### Calculated mean nearest-neighbour distance, shear modulus and bulk modulus for crystals of four elements

This table reports the mean nearest-neighbour distance, shear modulus and bulk modulus of 14 crystals of four elements, calculated with MACE-MPA-0 using MACE.

```
crystal    structure  mean nearest-neighbour distance (Å)  shear modulus (GPa)  bulk modulus (GPa)
CsSrI2Cl      P4/mmm                               3.3022                 6.83                  14
CaZrPI           R3m                               2.7825                25.00                  43
CaZnTeSe        P3m1                               2.6481                 7.37                  35
AlIn3Sb3P       Pmm2                               2.6442                20.38                  47
VW2Si3Ge3         Cm                               2.5982               139.19                 180
SrMnCoAs2      I-4m2                               2.5562                30.49                  62
GaIn2As2P      I-4m2                               2.5537                25.89                  60
V3CoNi3Si         Pm                               2.4354                46.99                 187
CrCuWS4         P2/m                               2.2976                15.24                  48
Sr2SnPbO6      Fm-3m                               2.2463                39.25                 129
CrCoCl2F2       Cmmm                               2.1937                25.60                  59
GaAu2BiO4      P-3m1                               2.1039                18.72                  97
ZrHf2SnO8       Immm                               2.0982                92.09                 196
FeCoW2O8          P2                               1.9318                48.41                 135
```

Crystals with a higher bulk modulus tend to have a smaller mean nearest-neighbour distance. This does not hold for VW2Si3Ge3 compared with CrCoCl2F2. With a higher bulk modulus, 180 GPa versus 59 GPa, VW2Si3Ge3 nonetheless has a larger mean nearest-neighbour distance, 2.5982 Å versus 2.1937 Å. At the upper end of the range of mean nearest-neighbour distance lies CsSrI2Cl with 3.3022 Å, and at the lower end FeCoW2O8 with 1.9318 Å.